# Calculated change in volume per atom and maximum gap near the Fermi level across point defects in crystals that contain arsenic

For 11 point defects in crystals that contain arsenic, the table reports change in volume per atom and maximum gap near the Fermi level. All entries come from PBE+D3 calculations run in CP2K 2026.2.

| crystal | crystal structure | defect | change in volume (%) | max. gap near the Fermi level (eV) |
|---|---|---|---|---|
| Al2AsP | R3m | Sn-doped, cell of 28 atoms | 2.3 | 1.427 |
| Al4AsP3 | Amm2 | 6.25% Pb | 2.4 | 1.017 |
| Al4As3P | Pmm2 | Sb-doped, cell of 32 atoms | 1.6 | 1.331 |
| Al3SbAs2 | P3m1 | P-doped, cell of 24 atoms | -3.2 | 0.982 |
| AlGa2Sb2As | Imm2 | Si-doped, cell of 30 atoms | -2.0 | 0.235 |
| Al7As6P | Imm2 | Cd-doped, cell of 28 atoms | 1.4 | 1.441 |
| GaAlAs2 | Cm | 25% Se, −0.8% biaxial strain in the (100) plane | 2.6 | 0.226 |
| AlBAs2 | R3m | Ge-doped, cell of 28 atoms | 4.2 | 0.252 |
| NaAlAsI | Fmmm | 12.5% Se, +1% biaxial strain in the (010) plane | -1.1 | 1.129 |
| Al2GaAs3 | I-4m2 | 16.7% S | -0.6 | 0.938 |
| Ga2InAsP2 | P3m1 | 12.5% Si | 0.5 | 0.534 |

No clear relation between maximum gap near the Fermi level and change in volume per atom appears in this table. Values of change in volume per atom range from -3.2 % for P-doped Al3SbAs2 up to 4.2 % for Ge-doped AlBAs2.